PBEsol calculations in the unnamed code supplied the transverse speed of sound, formation energy and elastic constant C33 of the 10 crystals that contain cobalt in the following table.

| crystal | structure | transverse speed of sound (km/s) | formation energy (eV/atom) | C33 (GPa) |
|---|---|---|---|---|
| CoCuSn4 | P4/mmm | 2.07 | -0.0720 | 142.50 |
| Ta8Co | I4/mmm | 2.08 | -0.0226 | 295.67 |
| Ta5CoMo4 | P4/mmm | 2.42 | -0.1721 | 403.46 |
| Nb3Co2Cu | P4/mmm | 2.44 | -0.0268 | 283.07 |
| HfCo4Ge6 | I-42m | 2.70 | -0.3606 | 282.02 |
| TaAlCoNi | P4mm | 3.00 | -0.4362 | 306.50 |
| Co3Ni2Pt | I4_1/amd | 3.11 | -0.0255 | 342.19 |
| Al4Co2AgRu | I4/mmm | 3.66 | -0.4781 | 227.95 |
| Al4Co2CuRu | I4/mmm | 3.93 | -0.5447 | 236.69 |
| Al3Co | P6_3/mmc | 4.05 | -0.4105 | 300.10 |

The formation energy and the transverse speed of sound broadly run against each other: crystals whose formation energy is higher mostly have a lower transverse speed of sound. An exception is Co3Ni2Pt: its formation energy is higher than that of Ta5CoMo4 (-0.0255 eV/atom against -0.1721 eV/atom), yet its transverse speed of sound is higher (3.11 km/s against 2.42 km/s). Al3Co shows the highest transverse speed of sound in the table (4.05 km/s), CoCuSn4 the lowest (2.07 km/s). A mean transverse speed of sound of 3.66 km/s is found for the 4 crystals that contain aluminium, and of 2.47 km/s for the rest.